The table below lists the change in volume per atom, substitution energy and distance to the site's neighbours of 7 manganese-doped crystals, calculated with PBEsol in VASP.

```json
[
  {"crystal": "Ag", "crystal structure": "fcc", "defect": "Mn-doped, cell of 27 atoms", "change in volume (%)": -0.409, "substitution energy (eV)": 0.744, "mean distance to neighbours (Å)": 2.84},
  {"crystal": "VCoNiSi3", "crystal structure": "R3m", "defect": "Mn-doped, cell of 24 atoms", "change in volume (%)": 0.052, "substitution energy (eV)": 0.890, "mean distance to neighbours (Å)": 2.36},
  {"crystal": "CoNi3Si8", "crystal structure": "Cmmm", "defect": "Mn-doped, cell of 24 atoms", "change in volume (%)": 0.008, "substitution energy (eV)": 0.306, "mean distance to neighbours (Å)": 2.29},
  {"crystal": "Ni3Si", "crystal structure": "Cu3Au type", "defect": "Mn-doped, cell of 32 atoms", "change in volume (%)": 0.714, "substitution energy (eV)": 0.606, "mean distance to neighbours (Å)": 2.47},
  {"crystal": "Ti2Al2RhRu3", "crystal structure": "P4/mmm", "defect": "Mn-doped, cell of 32 atoms", "change in volume (%)": -0.855, "substitution energy (eV)": 1.246, "mean distance to neighbours (Å)": 2.79},
  {"crystal": "Hf3InN4", "crystal structure": "Pm-3m", "defect": "Mn-doped, cell of 32 atoms", "change in volume (%)": -1.903, "substitution energy (eV)": -2.670, "mean distance to neighbours (Å)": 2.24},
  {"crystal": "MgZnO2", "crystal structure": "I-42d", "defect": "Mn-doped, +0.75% biaxial strain in the (001) plane, cell of 32 atoms", "change in volume (%)": 0.402, "substitution energy (eV)": 0.478, "mean distance to neighbours (Å)": 2.02}
]
```

Where substitution energy is higher, distance to the site's neighbours is usually larger too. One exception: Mn-doped VCoNiSi3 has the higher substitution energy (0.890 eV against 0.744 eV for Mn-doped Ag), yet its distance to the site's neighbours (2.36 Å) is smaller than that of Mn-doped Ag (2.84 Å). Of all entries, Mn-doped Ag has the largest distance to the site's neighbours at 2.84 Å, while Mn-doped MgZnO2 has the smallest at 2.02 Å.

All defects are taken as neutral. Their energies refer to atoms exchanged with the pure elements.